# Point defects in crystals that contain lithium: maximum gap near the Fermi level, defect formation energy and maximum shift of a host atom

For 8 point defects in crystals that contain lithium, the maximum gap near the Fermi level, defect formation energy and maximum shift of a host atom were calculated with PBEsol. The calculations were run in VASP 6.6.1, and the results are collected in the table.

<table>
<tr><th>crystal</th><th>crystal structure</th><th>defect</th><th>max. gap near the Fermi level (eV)</th><th>defect formation energy (eV)</th><th>max. shift of a host atom (Å)</th></tr>
<tr><td>CaLi2SiO4</td><td>I-42m</td><td>Ca-on-Li antisite, cell of 32 atoms</td><td>5.0</td><td>3.17</td><td>0.24</td></tr>
<tr><td>Li2HfMoO6</td><td>R3</td><td>Li-on-Hf antisite, cell of 40 atoms</td><td>1.8</td><td>11.12</td><td>0.26</td></tr>
<tr><td>Li8TiO6</td><td>P6_3cm</td><td>O vacancy (next to 4 Li and 1 Ti), cell of 29 atoms</td><td>2.0</td><td>6.42</td><td>0.14</td></tr>
<tr><td>Li3Sb</td><td>Fm-3m</td><td>H interstitial, cell of 33 atoms</td><td>0.2</td><td>1.11</td><td>0.42</td></tr>
<tr><td>LiSi2N3</td><td>Cmc2_1</td><td>H interstitial, cell of 37 atoms</td><td>3.3</td><td>2.86</td><td>0.51</td></tr>
<tr><td>Li6BiSb</td><td>R-3m</td><td>Li vacancy (next to 1 Bi, 10 Li and 3 Sb), −0.5% biaxial strain in the (0001) plane, cell of 31 atoms</td><td>0.5</td><td>1.04</td><td>0.91</td></tr>
<tr><td>KLiTe</td><td>P4/nmm</td><td>Te vacancy, +1.5% biaxial strain in the (001) plane, cell of 23 atoms</td><td>1.4</td><td>3.94</td><td>0.05</td></tr>
<tr><td>BaLi2Ta2O7</td><td>I4/mmm</td><td>Ta interstitial, cell of 25 atoms</td><td>2.1</td><td>2.33</td><td>2.52</td></tr>
</table>

Among the listed crystals, the defect formation energy is highest for the Li-on-Hf antisite in Li2HfMoO6, at 11.12 eV, and lowest for the Li vacancy in Li6BiSb, at 1.04 eV. Defect formation energy and maximum shift of a host atom tend to run in opposite directions: where the defect formation energy is higher, the maximum shift of a host atom is mostly smaller. The Li-on-Hf antisite in Li2HfMoO6 and the Te vacancy in KLiTe go against this. Although the defect formation energy of the Li-on-Hf antisite in Li2HfMoO6 (11.12 eV) is higher than that of the Te vacancy in KLiTe (3.94 eV), a larger maximum shift of a host atom is obtained for the Li-on-Hf antisite in Li2HfMoO6: 0.26 Å against 0.05 Å. The 4 crystals that contain oxygen have a mean defect formation energy of 5.76 eV, the others one of 2.24 eV.

All defects are taken as neutral. Their energies are given for atoms exchanged with the pure elements.